# Computed density and band gap for crystals that contain sulfur

Calculations with vdW-DF, carried out in SIESTA, provided the density and band gap of the 13 crystals that contain sulfur given in the table.

```
crystal    structure  density (g/cm³)  band gap (eV)
OsS2            Pa-3             8.80            0.0
NbWS4          P-6m2             5.48            0.0
CdHgSeS         P3m1             6.05            0.0
FeS        rock salt             4.68            0.0
Nb3S4         P6_3/m             4.75            0.0
ZnCdSeS         P3m1             4.65            0.8
MoSBr          F-43m             5.15            0.8
LiBS2            R3m             2.11            0.9
MgCdSeS         P3m1             3.74            1.2
LaSO            Cmce             5.01            1.5
Li4GeS3O      Cmc2_1             2.24            1.6
Li4GeS4         Cmcm             2.10            1.8
Li8Ge2SO7         Pm             2.75            2.6
```

The densities and band gaps in the table are broadly anticorrelated: crystals with a higher density mostly show a smaller band gap. This trend is not followed by MoSBr and FeS. For MoSBr, the density is 5.15 g/cm³ and the band gap is 0.8 eV, while for FeS they are 4.68 g/cm³ and 0.0 eV. Thus the density of MoSBr is higher, but its band gap is larger. Among the crystals in the table, 3 contain germanium. Their mean band gap is 2.0 eV, while that of the others is 0.5 eV.

It should be kept in mind that these calculations give no indication of whether all of the crystals can be prepared. Some of them exist only on paper.